**Density of states near the Fermi level and elastic constant C33 across crystals that contain copper**

The table lists the density of states near the Fermi level and elastic constant C33 of 9 crystals that contain copper, all calculated with LDA in SIESTA 5.4.2.

```
crystal  structure  DOS within 0.2 eV of the Fermi level (states/eV per atom)  C33 (GPa)
CuIr        P4/mmm                                                      1.458      269.3
CuPdO2        R-3m                                                      0.783      578.7
CuO       P4_2/mmc                                                      0.526      425.9
In3Cu2       P-3m1                                                      0.372      132.4
CuS       P4_2/mmc                                                      0.365      229.6
CuSe      P4_2/mmc                                                      0.331      200.6
CdCuO2       P-4m2                                                      0.232      137.5
Al2NiCu     P4/mmm                                                      0.214      209.0
TlCuTe2      I-42d                                                      0.101       62.8
```

As a rule, the crystals with the higher density of states near the Fermi level also show the higher elastic constant C33. One exception involves In3Cu2 and Al2NiCu. Although In3Cu2 has the higher density of states near the Fermi level, with 0.372 states/eV per atom against 0.214 states/eV per atom, its elastic constant C33 of 132.4 GPa is lower than that of Al2NiCu, 209.0 GPa.